### Surface energy and mean nearest-neighbour distance of films with (100) faces

The table lists surface energy and mean nearest-neighbour distance for 20 films with (100) faces. All values were calculated at the PBEsol level with the unnamed code.

```
crystal	crystal structure	film	surface energy (J/m²)	mean nearest-neighbour distance (Å)
SrCl2(100)	Pnnm	16.5 Å	0.260	2.837
InAgSe2(100)	P4/nmm	7.8 Å	0.404	2.607
Ga2AgAsSe2(100)	I-4m2	10.0 Å	0.477	2.443
LaBiTeO2(100)	I4mm	4.0 Å	0.632	2.343
Cd2SeS(100)	P4/nmm	10.0 Å	0.632	2.580
Ba2CuO3(100)	Immm	3.8 Å	0.683	2.116
ZrTiO4(100)	Pmma	7.8 Å	0.757	1.919
LiInO2(100)	I4_1/amd	6.5 Å	0.791	2.117
Ba2IrO4(100)	I4/mmm	4.0 Å	0.797	2.149
Zn2GeSnAs4(100)	I-4	11.5 Å	0.829	2.447
Sr2CoCu2S2O2(100)	I4/mmm	7.6 Å	0.910	2.176
TaMoO4(100)	Cmmm	6.9 Å	1.095	1.951
MgSb2O6(100)	P4_2/mnm	4.7 Å	1.295	1.936
TiNiGe2(100)	Pmn2_1	7.7 Å	1.310	2.449
ZnAlNO(100)	Pca2_1	5.5 Å	1.399	1.786
Ni3Sn(100)	Pmmn	10.5 Å	1.692	2.521
TiAl2(100)	Cmmm	9.8 Å	1.923	2.726
ThCo2Si2(100)	I4/mmm	4.0 Å	2.050	2.272
Ti4MoN5(100)	C2/m	8.6 Å	2.956	1.983
NbW8(100)	I4/mmm	19.0 Å	4.348	2.684
```

The largest mean nearest-neighbour distance in the table belongs to SrCl2(100), at 2.837 Å. The smallest belongs to ZnAlNO(100), at 1.786 Å. In these crystals, mean nearest-neighbour distance and surface energy do not appear to be related in any clear way. Compare TaMoO4(100) and Ti4MoN5(100). The mean nearest-neighbour distance is almost equal (1.951 Å and 1.983 Å). The surface energy is clearly different (1.095 J/m² and 2.956 J/m²).